**A table of mean nearest-neighbour distance and surface energy for films that contain tin**

For this exercise we take 10 films that contain tin and tabulate their mean nearest-neighbour distance and surface energy, values that were calculated with PET-OMat-S using UPET.

| crystal | crystal structure | film | mean nearest-neighbour distance (Å) | surface energy (J/m²) |
|---|---|---|---|---|
| SnSiO4(010) | Cmmm | 9.7 Å | 1.86 | 1.2 |
| GeSnN2(010) | Ima2 | 7.8 Å | 1.93 | 0.9 |
| Si6SnC(11-20) | R3m | 7.5 Å | 2.13 | 0.9 |
| AgAuPdSn(100) | Pmn2_1 | 9.4 Å | 2.85 | 0.6 |
| Si3Ge4Sn2C(010) | Cm | 5.8 Å | 2.27 | 0.6 |
| CuAgAu2Sn2(001) | Immm | 20.3 Å | 2.80 | 0.5 |
| CoAgSn2(010) | Pmn2_1 | 20.7 Å | 2.65 | 0.5 |
| MgSnTeC(11-20) | R3m | 3.9 Å | 2.25 | 0.3 |
| SnS(110) | Pnma | 7.6 Å | 2.59 | 0.3 |
| SnPb4Te5(11-20) | R-3m | 4.5 Å | 3.04 | 0.1 |

If we order the crystals by mean nearest-neighbour distance, the surface energy mostly decreases along the list, so a larger mean nearest-neighbour distance tends to come with a lower surface energy. One exception is AgAuPdSn(100) compared with MgSnTeC(11-20). Its mean nearest-neighbour distance of 2.85 Å exceeds the 2.25 Å of MgSnTeC(11-20), while its surface energy of 0.6 J/m² is higher than the 0.3 J/m² of MgSnTeC(11-20).

Likewise, CuAgAu2Sn2(001) has a larger mean nearest-neighbour distance than SnS(110) (2.80 Å versus 2.59 Å), but its surface energy is higher, with 0.5 J/m² for CuAgAu2Sn2(001) compared with 0.3 J/m² for SnS(110). The mean nearest-neighbour distance is largest for SnPb4Te5(11-20), at 3.04 Å, and smallest for SnSiO4(010), at 1.86 Å.